Values of surface energy and work function are given for 13 films with (11-20) faces. All were obtained from PBEsol calculations performed with Quantum ESPRESSO 7.5.

```
crystal,crystal structure,film,surface energy (J/m²),work function (eV)
NbWMo(11-20),P3m1,11.2 Å,3.1,4.59
TaSiC2(11-20),R3m,4.8 Å,2.1,4.53
Hg(11-20),hcp,11.4 Å,0.3,4.59
SrMgCuSb2(11-20),P3m1,6.7 Å,0.5,3.52
ZnAl3C3(11-20),R3m,5.1 Å,1.8,4.24
Ag(11-20),hcp,8.6 Å,1.2,4.31
ZrTe(11-20),NiAs type,5.5 Å,1.1,3.74
WN(11-20),WC type,8.5 Å,2.0,4.57
VSnH(11-20),P-6m2,8.1 Å,1.4,4.16
Ni2Pd(11-20),P-3m1,3.9 Å,2.2,4.72
ZrBeB(11-20),P-6m2,6.8 Å,3.1,3.69
SiC(11-20),NiAs type,8.6 Å,2.9,5.43
TiNbCN(11-20),P3m1,7.4 Å,2.7,3.73
```

Of the crystals listed, SiC(11-20) has the largest work function (5.43 eV) and SrMgCuSb2(11-20) the smallest (3.52 eV). The surface energy does not vary in any consistent way with the work function among these crystals. ZrTe(11-20) and TiNbCN(11-20) differ little in work function, 3.74 eV compared with 3.73 eV, but considerably in surface energy, 1.1 J/m² compared with 2.7 J/m².